**Minimum direct gap and volume per atom calculated for crystals that contain indium**

The following table contains minimum direct gap and volume per atom for 7 crystals that contain indium. The values were calculated with CP2K at the LDA level. No calculation is required for the mean atomic mass, which is determined by the formula.

```json
[
  {"crystal": "InBN2", "structure": "Pmn2_1", "mean atomic mass (u)": 38.4, "minimum direct gap (eV)": 1.20, "volume per atom (Å³)": 9.7},
  {"crystal": "YScIn2N4", "structure": "R-3m", "mean atomic mass (u)": 52.4, "minimum direct gap (eV)": 2.08, "volume per atom (Å³)": 12.4},
  {"crystal": "Ga3InP4", "structure": "P3m1", "mean atomic mass (u)": 56.0, "minimum direct gap (eV)": 0.65, "volume per atom (Å³)": 21.0},
  {"crystal": "Al2Ga3InAs6", "structure": "P3m1", "mean atomic mass (u)": 69.0, "minimum direct gap (eV)": 0.22, "volume per atom (Å³)": 23.1},
  {"crystal": "AlGaIn2As4", "structure": "P-4m2", "mean atomic mass (u)": 78.3, "minimum direct gap (eV)": 0.24, "volume per atom (Å³)": 24.8},
  {"crystal": "Al2InSb3", "structure": "I-4m2", "mean atomic mass (u)": 89.0, "minimum direct gap (eV)": 0.93, "volume per atom (Å³)": 30.1},
  {"crystal": "GaInTe3", "structure": "Cmc2_1", "mean atomic mass (u)": 113.5, "minimum direct gap (eV)": 0.52, "volume per atom (Å³)": 30.9}
]
```

The ordering by volume per atom and the ordering by mean atomic mass coincide for every crystal in the table.